# Calculated density, longitudinal speed of sound and elastic constant C11 of crystals of three elements

This table contains calculated density, longitudinal speed of sound and elastic constant C11 for 17 crystals of three elements. Method: PBEsol. Program: VASP 6.6.1.

```
crystal,density (g/cm³),longitudinal speed of sound (km/s),C11 (GPa)
Al5As2P3 (R3m),2.929,6.87,146.9
AlIn2P3 (I-4m2),4.100,5.43,129.9
Ca3ZnSe4 (Pm-3m),4.356,4.74,118.5
Ga3InP4 (I-42m),4.365,5.69,122.3
Si3Ge3N8 (R3),4.712,9.10,423.5
NaAgBr2 (R-3m),4.944,3.09,48.3
AlGaO3 (R-3),5.258,8.57,422.6
SrPbF4 (R-3m),6.211,4.28,112.3
Ba2SnO4 (I4/mmm),6.603,5.22,195.0
BaW2O6 (P-31m),7.257,4.10,188.1
LuYO3 (R32),7.461,5.73,278.5
SnPb2Se3 (I4/mmm),7.695,3.52,93.3
SiPb6O8 (F-43m),7.861,2.87,56.2
LiTaTe2 (P6_3/mmc),8.368,3.56,119.5
NbPdSi (P-62m),8.473,6.45,345.0
HfCdO3 (R3c),8.925,5.70,322.1
HfTaC2 (R-3m),13.819,6.57,585.5
```

NaAgBr2 has the lowest elastic constant C11 in the table, at 48.3 GPa. The highest elastic constant C11, 585.5 GPa, is found for HfTaC2. Crystals with a higher elastic constant C11 tend to have a higher longitudinal speed of sound. An exception is HfCdO3: its elastic constant C11 is higher than that of Al5As2P3 (322.1 GPa against 146.9 GPa), but its longitudinal speed of sound is lower (5.70 km/s against 6.87 km/s). A further exception is BaW2O6: its elastic constant C11 is higher than that of Ga3InP4 (188.1 GPa against 122.3 GPa), yet its longitudinal speed of sound is lower (4.10 km/s against 5.69 km/s). The 3 crystals that contain lead have a mean elastic constant C11 of 87.3 GPa, the remaining ones a mean of 246.1 GPa.